**Computed minimum optical phonon frequency, density and Debye temperature across crystals of space group F-43m that contain oxygen**

The values below are minimum optical phonon frequency, density and Debye temperature of 14 crystals of space group F-43m that contain oxygen, computed with PBEsol as implemented in VASP.

| crystal | min. optical phonon at Γ (cm⁻¹) | density (g/cm³) | elastic Debye temperature (K) |
|---|---|---|---|
| BaSrHfGeO6 | 77.92 | 7.553 | 538 |
| BaTaSbO6 | 127.29 | 7.100 | 562 |
| ZnIn4CdO8 | 76.79 | 6.793 | 384 |
| BaNaHfNbO6 | −45.74 | 6.581 | 556 |
| BaSrTiSnO6 | −65.21 | 6.226 | 566 |
| BaSrZrTiO6 | −77.78 | 5.753 | 586 |
| MgAl4HgO8 | 118.52 | 5.340 | 567 |
| Mg4HfSiO8 | 149.17 | 4.891 | 584 |
| MgAl4CdO8 | 162.71 | 4.390 | 665 |
| Mg4TiSnO8 | 161.26 | 4.262 | 632 |
| MgZnAl4O8 | 202.47 | 4.067 | 783 |
| MgSc4ZnO8 | 117.91 | 3.981 | 634 |
| SiGeO4 | −125.67 | 2.412 | 519 |
| ZnSO4 | −122.14 | 2.270 | 250 |

Where the minimum optical phonon frequency is higher, the Debye temperature is usually higher too. Compare BaSrHfGeO6 and BaSrZrTiO6: the minimum optical phonon frequency is 77.92 cm⁻¹ for BaSrHfGeO6 and −77.78 cm⁻¹ for BaSrZrTiO6, yet the Debye temperature of BaSrHfGeO6, 538 K, is lower than that of BaSrZrTiO6, 586 K. The highest Debye temperature in the table belongs to MgZnAl4O8 (783 K), the lowest to ZnSO4 (250 K). Imaginary frequencies are reported here as negative values. A structure with at least one of them is not stable in the form that was calculated. It is not clear from calculations of this kind whether all of these crystals can be made. Some are known only on paper.